We ran r2SCAN calculations in the unnamed code for 10 crystals that contain gallium. The table gives the resulting phonon-limited resistivity at 300 K and c-axis Drude plasma energy for each of them.

| crystal | structure | resistivity from phonons at 300 K (μΩ cm) | c-axis Drude plasma energy (eV) |
|---|---|---|---|
| SrGa3Pt | I4mm | 18.41 | 4.90 |
| Ga4CuIr | I422 | 38.22 | 5.29 |
| BaGa3Cu | I4mm | 23.66 | 4.40 |
| LaAlGa | P-6m2 | 42.62 | 3.37 |
| AlGaRu2 | P4/mmm | 8.68 | 7.37 |
| BaMgGa3 | I-4m2 | 33.56 | 3.31 |
| TiGa | P4/mmm | 15.08 | 4.44 |
| AlGaNi2 | P4/mmm | 7.55 | 6.91 |
| GaMo2C | R3m | 18.58 | 3.31 |
| BaMgGa | P4/nmm | 51.47 | 0.95 |

At the top of the range, the c-axis Drude plasma energy of AlGaRu2 is highest, at 7.37 eV. At the bottom sits BaMgGa, with 0.95 eV. There is a general tendency for a higher phonon-limited resistivity at 300 K to come with a lower c-axis Drude plasma energy, with some exceptions.

An exception to this trend shows up with Ga4CuIr and GaMo2C. Although Ga4CuIr has the higher phonon-limited resistivity at 300 K of the two (38.22 μΩ cm against 18.58 μΩ cm), its c-axis Drude plasma energy is higher, at 5.29 eV against 3.31 eV. Of all the crystals, 3 contain barium. Their mean c-axis Drude plasma energy is 2.89 eV, against 5.08 eV for the remaining ones.